Minimum direct gap, electron affinity and ionisation energy calculated for films with (11-20) faces

For 9 films with (11-20) faces, the minimum direct gap, electron affinity and ionisation energy were calculated with PBE using GPAW and are given below. The geometries were taken from an earlier relaxation with PBEsol.

```
crystal           crystal structure             film  minimum direct gap (eV)  electron affinity (eV)  ionisation energy (eV)
Si2GeSnC2(11-20)               P3m1            7.0 Å                    0.212                   4.228                   4.377
ZnCdTeSe(11-20)                P3m1            6.4 Å                    1.955                   3.626                   5.580
MgZnO2(11-20)                  P3m1            4.9 Å                    2.282                   3.407                   5.690
LiNbO3(11-20)                   R-3           10.4 Å                    3.804                   3.325                   7.062
Si(11-20)                  P6_3/mmc  7.7 Å, H-capped                    1.987                   3.234                   4.926
Zn2SeS(11-20)                   R3m            3.9 Å                    2.933                   2.960                   5.893
Si5Sn(11-20)                   P3m1  4.0 Å, H-capped                    2.158                   2.841                   4.999
RbKCl2(11-20)                  R-3m            4.5 Å                    4.247                   1.482                   5.730
BeO(11-20)                 wurtzite            5.4 Å                    6.498                   0.574                   7.072
```

As a tendency, the ionisation energy is higher for the crystals with a larger minimum direct gap. Si(11-20) does not follow this tendency: its minimum direct gap is larger than that of ZnCdTeSe(11-20) (1.987 eV compared with 1.955 eV), yet its ionisation energy is lower (4.926 eV compared with 5.580 eV). Among these crystals, the ionisation energy is highest for BeO(11-20), at 7.072 eV, and lowest for Si2GeSnC2(11-20), at 4.377 eV.